Computed band gap, surface energy and mean nearest-neighbour distance of films that contain phosphorus

Below are 10 films that contain phosphorus with their band gap, surface energy and mean nearest-neighbour distance. All values are calculated: PBEsol, run in the unnamed code.

```
crystal          crystal structure    film  band gap (eV)  surface energy (J/m²)  mean nearest-neighbour distance (Å)
YP(001)                  rock salt   8.4 Å          0.000                  0.855                                 2.76
K4ZnP2(11-20)                 R-3m   8.4 Å          0.366                  0.341                                 2.74
AlGaInSb2P(110)             C222_1   5.7 Å          0.665                  0.570                                 2.56
AlInSbP(11-20)                 R3m   8.4 Å          0.874                  0.390                                 2.50
Ag3PSe4(100)                Pmn2_1  11.8 Å          0.762                  0.284                                 2.36
In3AsPN(11-20)                P3m1   8.0 Å          0.649                  0.433                                 2.34
Mn2P(10-10)                  P-62m  10.4 Å          0.000                  2.378                                 2.28
Ta2BP(11-20)                  R-3m   8.3 Å          0.000                  2.762                                 2.27
CuP2(110)                   P2_1/c   7.1 Å          0.000                  0.831                                 2.23
BeSnP2(110)                  I-42d   7.6 Å          0.617                  0.999                                 2.22
```

The band gap and the surface energy tend to move in opposite directions here. Compare AlGaInSb2P(110) and K4ZnP2(11-20). The band gap of AlGaInSb2P(110) is larger (0.665 eV against 0.366 eV), but its surface energy, 0.570 J/m², is higher than that of K4ZnP2(11-20), 0.341 J/m².